The table below lists 13 crystals that contain antimony with their mean nearest-neighbour distance and transverse speed of sound. All values were calculated with PET-OMat-S in UPET 0.3.1.

```
crystal,mean nearest-neighbour distance (Å),transverse speed of sound (km/s)
Sr2GaSbO6 (Fm-3m),2.1605,3.78
Fe4Sb3AsS4 (P1),2.3007,3.57
Ga4SbAs2P (Pmm2),2.4655,2.73
AlGa2SbAs2 (Imm2),2.5360,2.67
MnCoSb4 (P2/m),2.5767,2.55
Al2In2SbAs3 (Pm),2.5526,2.49
AlGa4Sb5 (I-4),2.6918,2.44
Al2In3SbAs4 (Cm),2.5816,2.42
Al3Ga2InSb6 (P3m1),2.7147,2.28
AlIn7Sb2As6 (Pm),2.6539,2.15
Ga2In2SbAs3 (R3m),2.5837,2.13
In4SbAs3 (Amm2),2.7041,2.04
Na4Au2SbAs (Amm2),2.8358,1.41
```

The highest transverse speed of sound in the table belongs to Sr2GaSbO6, with 3.78 km/s, and the lowest to Na4Au2SbAs, with 1.41 km/s. Crystals with a higher transverse speed of sound mostly have a smaller mean nearest-neighbour distance. This does not hold for AlGa4Sb5 and Ga2In2SbAs3. The transverse speed of sound of AlGa4Sb5 is higher (2.44 km/s against 2.13 km/s), but its mean nearest-neighbour distance of 2.6918 Å is larger than the 2.5837 Å of Ga2In2SbAs3.